I ran 13 crystals that contain tin through CP2K 2026.2 at the PBE+D3(BJ) level. The table gives their formation energy and volume per atom. The mean atomic mass column comes straight from the formula, not from the calculations.

| crystal | structure | mean atomic mass (u) | formation energy (eV/atom) | volume per atom (Å³) |
|---|---|---|---|---|
| Ba3Sn2 | P4_32_12 | 130 | −0.691 | 39.816 |
| La5Sn3 | P6_3/mcm | 131 | −0.713 | 33.784 |
| SrSnTe3 | P6_3/mmc | 118 | −0.504 | 33.682 |
| GeSn | zinc blende | 96 | 0.046 | 29.452 |
| GeSn | wurtzite | 96 | 0.062 | 29.407 |
| GeSnSe4 | I-4 | 85 | −0.230 | 28.375 |
| InSn3 | I4/mmm | 118 | 0.004 | 27.276 |
| Si2Ge3Sn3 | Pmm2 | 79 | 0.124 | 26.861 |
| LiMgSn | half-Heusler | 50 | −0.115 | 21.586 |
| Sr2SnPbO6 | C2/m | 60 | −2.022 | 14.468 |
| ZnSnN2 | R3m | 53 | 0.101 | 13.948 |
| SrCuSnO4 | I4mm | 48 | −1.475 | 13.095 |
| Si5SnC6 | P31m | 28 | −0.099 | 11.103 |

The largest volume per atom in the table belongs to Ba3Sn2 (39.816 Å³). The smallest belongs to Si5SnC6 (11.103 Å³). Mean atomic mass and volume per atom tend to go together. Where the mean atomic mass is higher, the volume per atom is usually larger too. Compare InSn3 with GeSn (zinc blende). InSn3 has a higher mean atomic mass (118 u against 96 u). Its volume per atom, though, is smaller: 27.276 Å³ against 29.452 Å³.